This page gives calculated mean nearest-neighbour distance and surface energy for 11 films with (11-20) faces. The calculations were done in MACE 0.3.16 at the MACE-MPA-0 level.

| crystal | crystal structure | film | mean nearest-neighbour distance (Å) | surface energy (J/m²) |
|---|---|---|---|---|
| AlGaSbAs(11-20) | R3m | 6.2 Å | 2.4989 | 0.49 |
| FePd(11-20) | R-3m | 9.5 Å | 2.5937 | 1.69 |
| TiWN2(11-20) | P-6m2 | 8.5 Å | 2.0528 | 2.05 |
| Na3Li3Sb2(11-20) | P3m1 | 5.1 Å | 2.8543 | 0.23 |
| ScCuS2(11-20) | P3m1 | 3.7 Å | 2.3150 | 0.41 |
| ZnCd2S3(11-20) | P3m1 | 4.1 Å | 2.3874 | 0.24 |
| VMoN2(11-20) | P6_3/mmc | 4.2 Å | 1.9831 | 1.87 |
| NbAlN2(11-20) | P-3m1 | 7.2 Å | 2.0147 | 2.04 |
| SnPb4Te2Se3(11-20) | R3m | 6.7 Å | 2.8728 | 0.33 |
| Sc2O3(11-20) | R-3 | 8.1 Å | 2.0336 | 1.32 |
| MgZnO2(11-20) | R-3m | 4.5 Å | 2.0550 | 1.79 |

- On the whole, the mean nearest-neighbour distance and the surface energy move in opposite directions: a larger mean nearest-neighbour distance tends to come with a lower surface energy.
- The trend breaks for FePd(11-20) and ScCuS2(11-20). FePd(11-20) has a mean nearest-neighbour distance of 2.5937 Å and ScCuS2(11-20) one of 2.3150 Å, yet the surface energy is 1.69 J/m² for FePd(11-20) and 0.41 J/m² for ScCuS2(11-20), so higher for FePd(11-20).
- Likewise, TiWN2(11-20) has the larger mean nearest-neighbour distance when set against VMoN2(11-20) (2.0528 Å and 1.9831 Å), yet its surface energy is higher, with 2.05 J/m² for TiWN2(11-20) and 1.87 J/m² for VMoN2(11-20).